The 13 films with (001) faces in the following table were each treated with LDA in SIESTA, and the table shows the calculated density of states near the Fermi level and work function.

```json
[
  {"crystal": "TaC(001)", "crystal structure": "rock salt", "film": "9.0 Å", "DOS within 0.2 eV of the Fermi level (states/eV per atom)": 0.304, "work function (eV)": 3.7},
  {"crystal": "NiSi(001)", "crystal structure": "P2_13", "film": "6.8 Å", "DOS within 0.2 eV of the Fermi level (states/eV per atom)": 0.372, "work function (eV)": 4.7},
  {"crystal": "MnAu2(001)", "crystal structure": "I4/mmm", "film": "17.4 Å", "DOS within 0.2 eV of the Fermi level (states/eV per atom)": 0.432, "work function (eV)": 4.9},
  {"crystal": "Al5Co2(001)", "crystal structure": "C2/m", "film": "11.9 Å", "DOS within 0.2 eV of the Fermi level (states/eV per atom)": 0.493, "work function (eV)": 3.8},
  {"crystal": "Ni3Sn2Sb2(001)", "crystal structure": "C2/m", "film": "10.1 Å", "DOS within 0.2 eV of the Fermi level (states/eV per atom)": 0.538, "work function (eV)": 4.3},
  {"crystal": "ScS(001)", "crystal structure": "rock salt", "film": "10.3 Å", "DOS within 0.2 eV of the Fermi level (states/eV per atom)": 0.618, "work function (eV)": 3.0},
  {"crystal": "W2Mo(001)", "crystal structure": "Fmmm", "film": "13.4 Å", "DOS within 0.2 eV of the Fermi level (states/eV per atom)": 0.634, "work function (eV)": 4.7},
  {"crystal": "Ti2N(001)", "crystal structure": "I4_1/amd", "film": "6.6 Å", "DOS within 0.2 eV of the Fermi level (states/eV per atom)": 0.684, "work function (eV)": 3.4},
  {"crystal": "NiS(001)", "crystal structure": "–", "film": "14 Å, S at the surface", "DOS within 0.2 eV of the Fermi level (states/eV per atom)": 0.799, "work function (eV)": 5.4},
  {"crystal": "ZrNi(001)", "crystal structure": "–", "film": "8 Å, Ni at the surface", "DOS within 0.2 eV of the Fermi level (states/eV per atom)": 0.956, "work function (eV)": 3.6},
  {"crystal": "Ru(001)", "crystal structure": "fcc", "film": "9.4 Å", "DOS within 0.2 eV of the Fermi level (states/eV per atom)": 1.475, "work function (eV)": 5.0},
  {"crystal": "FeNi4(001)", "crystal structure": "Immm", "film": "6.1 Å", "DOS within 0.2 eV of the Fermi level (states/eV per atom)": 1.743, "work function (eV)": 4.4},
  {"crystal": "ZrAg(001)", "crystal structure": "P4/nmm", "film": "6.5 Å", "DOS within 0.2 eV of the Fermi level (states/eV per atom)": 2.054, "work function (eV)": 3.3}
]
```

ZrAg(001) has the highest density of states near the Fermi level in the table, at 2.054 states/eV per atom, whereas the lowest density of states near the Fermi level belongs to TaC(001), at 0.304 states/eV per atom. Knowing the density of states near the Fermi level of a crystal in this table tells us little about its work function.